Each row of the table below is one of 6 crystals of space group Im-3m. The columns give the band gap, volume per atom and density, which we calculated with LAK in VASP.

```
crystal,band gap (eV),volume per atom (Å³),density (g/cm³)
Cs4CaPb3Br12,3.13,41.30,4.3
Cs4CdPb3Br12,2.32,40.66,4.5
Cs4GePb3Br12,2.02,40.81,4.4
Al4Ni3Rh,0.00,12.55,6.4
Ga3Ir4Si,0.00,14.00,14.9
AlGa3Ir4,0.00,14.02,14.9
```

As a rule, a larger band gap went along with a lower density in this table. The rule was a tendency, and it had exceptions. The trend did not hold for every pair. Cs4CdPb3Br12 had the larger band gap (2.32 eV against 2.02 eV), yet its density (4.5 g/cm³) was higher than that of Cs4GePb3Br12 (4.4 g/cm³). It was also useful to average by group. For the 3 crystals that contain lead, the mean band gap came to 2.49 eV, compared with 0.00 eV for the remaining crystals.